The following table holds calculated values. It gives the densities of states near the Fermi level for 12 crystals that contain titanium. The calculations used LDA in SIESTA. The crystal structures had been relaxed beforehand with a different method, r2SCAN. The mean atomic mass is fixed by the composition. It was not calculated.

| crystal | mean atomic mass (u) | DOS within 0.2 eV of the Fermi level (states/eV per atom) |
|---|---|---|
| Ti2NbSi4Ge2 (C222) | 49.6 | 0.32 |
| Ti3VAl2C2 (P3m1) | 34.1 | 0.43 |
| HfTiCN (P4mm) | 63.1 | 0.25 |
| Ti3MoSi4 (Pmm2) | 44.0 | 0.53 |
| TiTaO4 (I-4m2) | 48.8 | 0.73 |
| TiIrSi4 (Amm2) | 58.7 | 0.47 |
| TiTa2N3 (Amm2) | 75.3 | 0.50 |
| TiMo2Si6 (C222) | 45.4 | 0.37 |
| Ti2TaPd3Ge3 (Amm2) | 90.4 | 0.52 |
| Ti2NbSiC4 (P3m1) | 33.1 | 0.45 |
| TiWSi2 (Pmn2_1) | 72.0 | 0.47 |
| TiH2 (fluorite) | 16.6 | 0.58 |

The density of states near the Fermi level does not follow the mean atomic mass in any clear way here. Of the crystals in the table, 3 contain tantalum. For these, the density of states near the Fermi level averages 0.58 states/eV per atom. For the rest, it averages 0.43 states/eV per atom.